Films that contain arsenic: mean nearest-neighbour distance and band gap

This table collects calculated mean nearest-neighbour distance and band gap for 16 films that contain arsenic, obtained with r2SCAN as implemented in GPAW.

| crystal | crystal structure | film | mean nearest-neighbour distance (Å) | band gap (eV) |
|---|---|---|---|---|
| BaAgAs(11-20) | P6_3/mmc | 9.0 Å | 2.808 | 0.658 |
| BaCdAsF(100) | P4/nmm | 6.6 Å | 2.614 | 0.888 |
| CaPd2As2(100) | I4/mmm | 8.6 Å | 2.583 | 0.000 |
| BaCu2As2(101) | I4/mmm | 11.8 Å | 2.580 | 0.000 |
| BaRh2As2(101) | I4/mmm | 3.8 Å | 2.562 | 0.000 |
| Ga2InSbAs2(100) | Imm2 | 8.4 Å | 2.511 | 1.184 |
| AlGa2Sb2As(11-20) | P3m1 | 4.2 Å | 2.506 | 1.687 |
| GaAs(0001) | R-3m | 13.3 Å | 2.457 | 0.000 |
| AlGa4As5(100) | Imm2 | 6.0 Å | 2.444 | 0.579 |
| AlTlAsP(11-20) | P3m1 | 6.2 Å | 2.442 | 0.741 |
| AlAs(110) | zinc blende | 12.0 Å | 2.439 | 1.392 |
| RuAs(001) | Pnma | 6.3 Å | 2.436 | 0.000 |
| RuAs4(010) | P2_1/c | 7.6 Å | 2.422 | 0.000 |
| Ga3As2P(010) | Imm2 | 5.9 Å | 2.402 | 0.668 |
| Al2BAsP2(100) | Imm2 | 5.5 Å | 2.116 | 0.467 |
| CsAsF6(11-20) | R-3 | 7.4 Å | 1.916 | 6.660 |

No clear connection between mean nearest-neighbour distance and band gap appears in these data.